### The volume per atom, Debye temperature, elastic constant C33 and Poisson's ratio of crystals of space group P4mm that contain copper

Below, the volume per atom, Debye temperature, elastic constant C33 and Poisson's ratio of 8 crystals of space group P4mm that contain copper are shown. These values were obtained from PET-OMat-S calculations in UPET 0.3.1.

```
crystal     volume per atom (Å³)  elastic Debye temperature (K)  C33 (GPa)  Poisson's ratio
MnZnAlCu                    13.2                         410.55      133.0             0.29
TaAlCoCu                    13.5                         376.22      215.9             0.31
Ti2CoCu                     13.8                         417.35      174.2             0.31
Ti2CuAg                     15.7                         351.70      143.8             0.32
Co2NiCu4Pt                  12.0                         370.29      191.6             0.32
Ti2CuRh                     14.7                         377.04      182.3             0.33
AlCoCuPt                    12.9                         322.52      185.7             0.35
Cu3Se2                      17.0                         214.35      111.0             0.38
```

Of all entries, the Poisson's ratio of Cu3Se2 is highest (0.38). That of MnZnAlCu is lowest (0.29). A tendency is seen between Poisson's ratio and Debye temperature. Where the Poisson's ratio is higher, the Debye temperature is mostly lower. Ti2CuRh is an exception. Its Poisson's ratio is higher than that of Ti2CuAg (0.33 against 0.32). Yet its Debye temperature, 377.04 K, is higher than that of Ti2CuAg, 351.70 K.